Each of the 8 point defects in crystals that contain lead in the table was calculated with r2SCAN+rVV10 in the unnamed code, and the rows give the resulting maximum atomic spin moment and gap between filled and empty levels. The geometries come from a prior relaxation with PBEsol, a method other than the one used for the properties.

| crystal | crystal structure | defect | max. spin moment of an atom (μB) | gap between filled and empty levels (eV) |
|---|---|---|---|---|
| PbClF | Pmmn | Se-doped, −2% biaxial strain in the (100) plane, cell of 24 atoms | 0.42 | 0.00 |
| HfTiPb2O6 | Pmm2 | Nb-doped, cell of 40 atoms | 0.16 | 0.00 |
| BaTaAlPbO6 | F-43m | N-doped, cell of 30 atoms | 0.61 | 0.00 |
| WPbO4 | I4_1/a | N-doped, cell of 24 atoms | 0.30 | 0.00 |
| HfPbO3 | Pbam | In-doped, cell of 40 atoms | 0.16 | 0.51 |
| Sn3PbO4 | – | Sn vacancy (site 1 of 2), sheet, cell of 31 atoms | 0.11 | 0.59 |
| ScTaPb2O6 | Amm2 | In-doped, cell of 40 atoms | 0.16 | 0.83 |
| PbCl2 | Pnma | Cl vacancy (4-fold site), cell of 23 atoms | 0.12 | 0.96 |

Crystals with a larger gap between filled and empty levels tend to have a smaller maximum atomic spin moment. In-doped ScTaPb2O6 and the Sn vacancy in Sn3PbO4 go against this tendency: In-doped ScTaPb2O6 has the larger gap between filled and empty levels (0.83 eV against 0.59 eV), yet its maximum atomic spin moment is larger, 0.16 μB against 0.11 μB.